The numbers below are calculated, not measured. They give density, volume per atom and band gap for 9 crystals that contain aluminium, from r2SCAN+rVV10 runs in the unnamed plane-wave code. I didn't calculate the mean atomic mass. It's taken from the formula of each crystal.

\begin{tabular}{lrrrrr}
\hline
crystal & structure & density (g/cm³) & volume per atom (Å³) & mean atomic mass (u) & band gap (eV) \\
\hline
Al5Ir & I4/mcm & 5.483 & 16.5 & 55 & 0.0 \\
TaAlO4 & Cmc2\_1 & 6.405 & 11.7 & 45 & 3.8 \\
ZnAlInO4 & Imma & 5.862 & 11.0 & 39 & 2.8 \\
Al2Ni & antifluorite & 4.195 & 14.9 & 38 & 0.0 \\
ScAl2GaP4 & P4/mmm & 3.587 & 16.9 & 37 & 0.0 \\
MgZnAl2Ga2O8 & Imm2 & 4.965 & 9.8 & 29 & 4.3 \\
YAl3O6 & R3 & 4.630 & 9.5 & 27 & 5.9 \\
Al2B2AsN3 & Pmm2 & 2.879 & 13.9 & 24 & 1.3 \\
ScAl3N4 & P-43m & 3.331 & 11.3 & 23 & 3.7 \\
\hline
\end{tabular}

There is a rough trend. A higher mean atomic mass mostly comes with a higher density. The trend breaks for Al2Ni and MgZnAl2Ga2O8. Their mean atomic masses are 38 u and 29 u, their densities 4.195 g/cm³ and 4.965 g/cm³. So Al2Ni has the higher mean atomic mass but a lower density. The atoms of Al2Ni are heavier, but Al2Ni is still less dense than MgZnAl2Ga2O8. Each atom takes more room, 14.9 Å³ against 9.8 Å³. That explains it. ScAl2GaP4 does not follow the tendency either, compared with YAl3O6. Its mean atomic mass is higher, at 37 u against 27 u. Its density is lower, though, at 3.587 g/cm³ against 4.630 g/cm³. Why is ScAl2GaP4 less dense than YAl3O6 with heavier atoms? Its atoms take up more room, 16.9 Å³ against 9.5 Å³. The mean density is 5.466 g/cm³ for the 4 crystals that contain oxygen. For all others it is 3.895 g/cm³.